Table of bulk modulus, elastic constant C13 and maximum zone-centre phonon frequency without LO shift for crystals of four elements

Listed below are 8 crystals of four elements with their bulk modulus, elastic constant C13 and maximum zone-centre phonon frequency without LO shift. These are calculated values, obtained with MACE-MPA-0 in MACE.

```
crystal	bulk modulus (GPa)	C13 (GPa)	max. phonon at Γ, no LO shift (cm⁻¹)
Hf2NbCN2 (I4mm)	283.5	157.06	536.8
La2VAlO6 (P4/mmm)	183.4	129.80	619.6
V4GeSnC4 (P3m1)	132.9	87.15	588.4
GaInCu2Pd2 (P-6m2)	125.6	64.50	235.4
Cd2AgH3O (P4/mmm)	74.1	61.02	753.3
Sr2TiOsS6 (I4/m)	77.7	60.39	393.3
CaPCN (R3m)	42.0	39.42	1775.0
CsCaI2Cl (P4/mmm)	17.4	8.02	230.3
```

Crystals with a higher bulk modulus tend, on the whole, to have a higher elastic constant C13 as well. For Sr2TiOsS6 and Cd2AgH3O the tendency is reversed. The bulk modulus is 77.7 GPa for Sr2TiOsS6 and 74.1 GPa for Cd2AgH3O, while the elastic constant C13 is 60.39 GPa and 61.02 GPa, so that the elastic constant C13 of Sr2TiOsS6 is lower despite its higher bulk modulus. The elastic constant C13 ranges from 8.02 GPa for CsCaI2Cl to 157.06 GPa for Hf2NbCN2.

Calculations of this kind do not show whether all of these crystals can actually be made, and some of them exist only on paper.